For this exercise we calculated the mean nearest-neighbour distances of 11 crystals of space group C2/m with PET-OMat-S, using UPET 0.3.1, and collected the results in the table. The mean atomic mass is included for comparison. It is taken from the formula and does not depend on the calculations.

| crystal | mean nearest-neighbour distance (Å) | mean atomic mass (u) |
|---|---|---|
| Pb5TeSe4 | 3.1129 | 148 |
| VAu4 | 2.8334 | 168 |
| In2Ni3Sn2 | 2.6180 | 92 |
| Ga2Pt3Sb2 | 2.5872 | 138 |
| Ni3Pt | 2.5320 | 93 |
| Hf3CN2 | 2.2694 | 96 |
| ZrHf3Ti2N6 | 2.2064 | 67 |
| ScGaN2 | 2.1495 | 36 |
| Ti4CN3 | 2.1256 | 31 |
| Y3Ga4N7 | 2.1223 | 46 |
| La4B2N5 | 1.9552 | 59 |

The mean nearest-neighbour distance is largest for Pb5TeSe4, at 3.1129 Å, and smallest for La4B2N5, at 1.9552 Å. Crystals with a higher mean atomic mass mostly have a larger mean nearest-neighbour distance as well, although this is a tendency rather than a strict rule. The tendency does not hold for Hf3CN2 and In2Ni3Sn2. The mean atomic mass of Hf3CN2 is higher, 96 u against 92 u, but its mean nearest-neighbour distance, 2.2694 Å, is smaller than that of In2Ni3Sn2, 2.6180 Å. A second exception is La4B2N5 compared with ScGaN2: the mean atomic mass of La4B2N5 is higher (59 u against 36 u), yet its mean nearest-neighbour distance is smaller (1.9552 Å against 2.1495 Å).